## Effective electron mass, band gap and effective hole mass for crystals that contain aluminium

Below are the effective electron mass, band gap and effective hole mass of 7 crystals that contain aluminium, as calculated using MS2 in GPAW 26.7.0. Relaxed structures from PBEsol served as the starting point for these calculations. Unlike the other columns, the mean atomic mass is fixed by the formula and not calculated.

| crystal | structure | electron mass (mₑ) | band gap (eV) | mean atomic mass (u) | hole mass (mₑ) |
|---|---|---|---|---|---|
| AlB3N4 | P-43m | 0.397 | 4.049 | 14.43 | 0.7 |
| YAlN2 | P3m1 | 0.248 | 1.968 | 35.98 | 2.0 |
| AlBBiAs | R3m | 0.071 | 0.600 | 80.42 | 0.1 |
| YScAlN3 | P3m1 | 0.297 | 0.603 | 33.81 | 0.4 |
| Al6TeO12 | R-3 | 0.516 | 3.891 | 25.34 | 1.1 |
| GaAlSb2 | P3m1 | 0.060 | 0.493 | 85.06 | 0.1 |
| Al2AsP | R3m | 0.324 | 1.730 | 39.96 | 0.3 |

Of the crystals listed, AlB3N4 has the largest band gap (4.049 eV) and GaAlSb2 the smallest (0.493 eV). On the whole, crystals with a higher mean atomic mass have a smaller band gap. Compare YAlN2 with YScAlN3: mean atomic mass 35.98 u against 33.81 u, band gap 1.968 eV against 0.603 eV. Here the higher mean atomic mass comes with a larger band gap, contrary to the tendency.